# Calculation of mean nearest-neighbour distance and formation energy for crystals of space group C2/m that contain germanium

Listed below are the mean nearest-neighbour distance and formation energy of 7 crystals of space group C2/m that contain germanium. All values were calculated at the PET-OMat-S level, with UPET used throughout.

\begin{tabular}{lrr}
\hline
crystal & mean nearest-neighbour distance (Å) & formation energy (eV/atom) \\
\hline
SiGe3 & 2.43 & 0.0141 \\
Mn3CrCo4Ge4 & 2.42 & -0.1810 \\
Ti2SiGe & 2.62 & -0.4967 \\
SiGe2 & 2.41 & 0.0141 \\
W3MoSi6Ge2 & 2.63 & -0.2503 \\
SiGe4 & 2.44 & 0.0120 \\
WMoSi2Ge2 & 2.65 & -0.1858 \\
\hline
\end{tabular}

Where the mean nearest-neighbour distance is larger, the formation energy is mostly lower. A departure from this tendency is seen for WMoSi2Ge2 and Ti2SiGe. Although the mean nearest-neighbour distance of WMoSi2Ge2 (2.65 Å) is larger than that of Ti2SiGe (2.62 Å), its formation energy is higher, at −0.1858 eV/atom against −0.4967 eV/atom.